Computed volume per atom, effective electron mass and density for crystals that contain arsenic

We calculated the volume per atom, effective electron mass and density of 12 crystals that contain arsenic. The method was PBE. The calculations ran in CP2K. The mean atomic mass is not a result of the calculations. It follows from the formula.

| crystal | volume per atom (Å³) | electron mass (mₑ) | mean atomic mass (u) | density (g/cm³) |
|---|---|---|---|---|
| Bi6Sb2AsPCl2O8 (P1) | 19.7 | 0.303 | 90 | 7.6 |
| Al3Ga3Sb2As4 (Cm) | 25.9 | 0.042 | 69 | 4.5 |
| Ga5As4P (R3m) | 23.3 | 0.025 | 68 | 4.8 |
| AlIn2AsP2 (P3m1) | 25.6 | 0.050 | 66 | 4.3 |
| Al3Ga2Sb2As2P (Cm) | 25.7 | 0.064 | 64 | 4.2 |
| Ga5As3P2 (R3m) | 22.8 | 0.036 | 64 | 4.6 |
| AlGa2As2P (Imm2) | 22.8 | 0.068 | 58 | 4.2 |
| AlGa3As2P2 (R3m) | 22.3 | 0.074 | 56 | 4.2 |
| Au2AsPO8 (C2) | 16.0 | 3.124 | 52 | 5.4 |
| Al5As2P3 (R3m) | 22.0 | 0.331 | 38 | 2.9 |
| KCrAs2O7 (C2) | 18.4 | 0.717 | 32 | 2.9 |
| Ca3AsPO8 (R3m) | 12.6 | 0.503 | 27 | 3.6 |

As a rule, a larger volume per atom goes with a smaller effective electron mass in this table. The tendency does not hold for Al3Ga2Sb2As2P and Ga5As3P2. The volume per atom of Al3Ga2Sb2As2P is 25.7 Å³, that of Ga5As3P2 is 22.8 Å³. The effective electron mass of Al3Ga2Sb2As2P is 0.064 mₑ, that of Ga5As3P2 is 0.036 mₑ, so it is larger for Al3Ga2Sb2As2P. Compare Al3Ga3Sb2As4 with Ga5As4P. The volume per atom is 25.9 Å³ for Al3Ga3Sb2As4 and 23.3 Å³ for Ga5As4P. Al3Ga3Sb2As4 thus has the larger volume per atom. Its effective electron mass is nevertheless larger, with 0.042 mₑ versus 0.025 mₑ. This is another exception. No crystal in the table has an effective electron mass above that of Au2AsPO8, which is 3.124 mₑ. No crystal has one below that of Ga5As4P, which is 0.025 mₑ.

Whether all of these crystals can be made is not answered by such calculations. Some of them have only been studied on paper.